Computed density of states near the Fermi level and work function for films that contain boron

Here we look at 7 films that contain boron. For each one, the density of states near the Fermi level and work function were computed with LDA, using VASP, and the results are collected in the table. Before these calculations, the crystal structures had been relaxed with a different method, r2SCAN.

```
crystal        crystal structure    film  DOS within 0.2 eV of the Fermi level (states/eV per atom)  work function (eV)
ZrB2(11-20)               P6/mmm   7.9 Å                                                       0.45               4.177
LuNi2B2C(100)             I4/mmm   6.9 Å                                                       0.52               4.551
NbB2(10-11)               P6/mmm  16.6 Å                                                       0.28               4.701
MoB2(11-20)               P6/mmm  10.6 Å                                                       0.51               5.555
ZrBeB(11-20)               P-6m2   8.5 Å                                                       0.49               3.965
VB2(10-11)                P6/mmm   3.9 Å                                                       0.35               5.104
AlB2(10-11)               P6/mmm   6.1 Å                                                       0.29               4.721
```

If you look for a link between work function and density of states near the Fermi level here, you will not find a clear one. The highest density of states near the Fermi level belongs to LuNi2B2C(100) (0.52 states/eV per atom), the lowest to NbB2(10-11) (0.28 states/eV per atom).